## Density, mean nearest-neighbour distance and band gap across crystals of space group Fmm2

I ran PBE calculations in GPAW on 9 crystals of space group Fmm2, and the table below collects their density, mean nearest-neighbour distance and band gap. I took the mean atomic mass from the formula, not from the calculations.

\begin{tabular}{lrrrr}
\hline
crystal & density (g/cm³) & mean atomic mass (u) & mean nearest-neighbour distance (Å) & band gap (eV) \\
\hline
Si3CO8 & 1.948 & 19 & 1.5182 & 5.26 \\
VCo2MoSi2 & 6.316 & 53 & 2.3691 & 0.00 \\
Nb2Si2Ge3C & 5.518 & 59 & 2.1909 & 0.00 \\
Ni8BiSbAs6 & 8.312 & 78 & 2.4558 & 0.00 \\
Al2Ga2Sb3As & 4.643 & 79 & 2.5799 & 0.31 \\
K2Au2I3F3 & 4.154 & 91 & 2.3728 & 0.35 \\
K2Au2I3Cl3 & 4.189 & 96 & 2.6737 & 0.53 \\
K2Au2I3Br3 & 4.511 & 109 & 2.7702 & 0.55 \\
Ta10Si3Ge3 & 13.325 & 132 & 2.6406 & 0.00 \\
\hline
\end{tabular}

- Down the group, the band gap grows step by step: K2Au2I3F3 0.35 eV, K2Au2I3Cl3 0.53 eV, K2Au2I3Br3 0.55 eV.
- I see a tendency for a larger band gap to go with a lower density. It is not without exceptions.
- K2Au2I3Br3 and K2Au2I3F3 do not fit the tendency. With 0.55 eV against 0.35 eV, K2Au2I3Br3 has the larger band gap, while its density of 4.511 g/cm³ is higher than the 4.154 g/cm³ of K2Au2I3F3.

As is usual for PBE, the calculated band gaps are likely smaller than measured values.